### Computed density of states near the Fermi level, degree of spin polarisation near the Fermi level, Fermi velocity and maximum atomic spin moment of crystals of two elements

The following table presents the density of states near the Fermi level, degree of spin polarisation near the Fermi level, Fermi velocity and maximum atomic spin moment of 10 crystals of two elements, as calculated with PBE using ABINIT.

```
crystal	structure	DOS within 0.2 eV of the Fermi level (states/eV per atom)	degree of spin polarisation (%)	mean Fermi velocity (×10⁵ m/s)	max. spin moment of an atom (μB)
TiAu	Pmma	0.8	28	3.08	0.636
FeB	Cmcm	0.8	43	2.85	1.473
NiAg	R-3m	1.0	52	3.10	0.318
VN	zinc blende	1.1	64	2.34	0.899
CoCu	R-3m	1.0	65	3.48	1.643
CoCu	NiAs type	1.0	66	3.23	1.635
CoAg	R-3m	1.1	72	3.39	1.846
NiPd	WC type	2.0	83	2.07	0.860
CoO	rock salt	2.0	84	0.98	2.567
CrSe	wurtzite	0.7	100	2.87	3.354
```

A larger maximum atomic spin moment is, for the most part, accompanied by a higher degree of spin polarisation near the Fermi level. One deviation concerns CoCu (R-3m) and NiPd. The maximum atomic spin moment is larger for CoCu (R-3m), at 1.643 μB against 0.860 μB, but the degree of spin polarisation near the Fermi level of CoCu (R-3m), 65 %, is lower than that of NiPd, 83 %.